**Crystals of space group P-3c1: band gaps**

Using PBE in Quantum ESPRESSO, band gaps were calculated for 6 crystals of space group P-3c1, and the table gives the results. Unlike the other columns, the mean atomic mass comes from the formula, not from the calculations.

```
crystal     mean atomic mass (u)  band gap (eV)
Ta2Fe4O9                    48.6            0.0
Sc2CdSi2O8                  29.7            3.7
BaSc2Si2O8                  31.6            4.6
CaSc2Si2O8                  24.2            4.8
MgSc2Si2O8                  23.0            4.9
LuF3                        58.0            7.4
```

Of the crystals in the table, LuF3 has the largest band gap, 7.4 eV, and Ta2Fe4O9 the smallest band gap, 0.0 eV. The mean atomic mass does not follow the band gap in any clear way across these crystals.